All values in the table come from MACE-MPA-0+D3(BJ) calculations in MACE 0.3.16, and they cover the Young's modulus, Poisson's ratio and transverse speed of sound of 12 crystals of space group R3.

| crystal | Young's modulus (GPa) | Poisson's ratio | transverse speed of sound (km/s) |
|---|---|---|---|
| Li4TaNb3O12 | 163 | 0.2573 | 3.51 |
| Si3Ge3N8 | 303 | 0.2746 | 5.05 |
| MgZnSi2O6 | 255 | 0.2839 | 4.71 |
| AlFeBi2O6 | 142 | 0.2855 | 2.58 |
| MgZnGe2O6 | 206 | 0.3003 | 3.79 |
| GdAl2GaO6 | 219 | 0.3019 | 3.69 |
| Sc2GaInO6 | 193 | 0.3101 | 3.71 |
| ScIn3O6 | 175 | 0.3211 | 3.23 |
| MgZnSn2O6 | 169 | 0.3226 | 3.24 |
| LaGaIn2O6 | 144 | 0.3242 | 2.80 |
| YGaIn2O6 | 161 | 0.3262 | 3.07 |
| MgZn3Si2Sn2O12 | 127 | 0.3609 | 2.87 |

Broadly speaking, a crystal with a higher transverse speed of sound also has a higher Young's modulus, but the pattern is not strict. Compare Li4TaNb3O12 with ScIn3O6. The transverse speed of sound of Li4TaNb3O12 is higher (3.51 km/s against 3.23 km/s), and still its Young's modulus of 163 GPa is lower than that of ScIn3O6, which is 175 GPa. With one element moving down its group, as in MgZnSi2O6 255 GPa, MgZnGe2O6 206 GPa, MgZnSn2O6 169 GPa, the Young's modulus falls throughout.